### Computed effective electron mass, band gap and mean nearest-neighbour distance across crystals that contain beryllium

This table holds calculated effective electron mass, band gap and mean nearest-neighbour distance for 6 crystals that contain beryllium. The method was PBE, and the program was GPAW.

| crystal | electron mass (mₑ) | band gap (eV) | mean nearest-neighbour distance (Å) |
|---|---|---|---|
| Li3Be4AgP4 (I4mm) | 0.504 | 0.874 | 2.3532 |
| BeTe (zinc blende) | 0.362 | 2.025 | 2.4524 |
| ZnBe2Cd4HgSe8 (Cm) | 0.092 | 0.694 | 2.4417 |
| ZnBe3Hg2Te6 (P3m1) | 0.092 | 0.644 | 2.5577 |
| Zn3BeS4 (P3m1) | 0.211 | 2.497 | 2.2645 |
| BeCdHgTe3 (P3m1) | 0.054 | 0.416 | 2.6562 |

- The band gap spans from 0.416 eV for BeCdHgTe3 to 2.497 eV for Zn3BeS4.
- In most cases, where the band gap is larger, the mean nearest-neighbour distance is smaller.
- Compare BeTe and Li3Be4AgP4. BeTe has the larger band gap, 2.025 eV against 0.874 eV. Its mean nearest-neighbour distance, 2.4524 Å, is still larger than the 2.3532 Å of Li3Be4AgP4.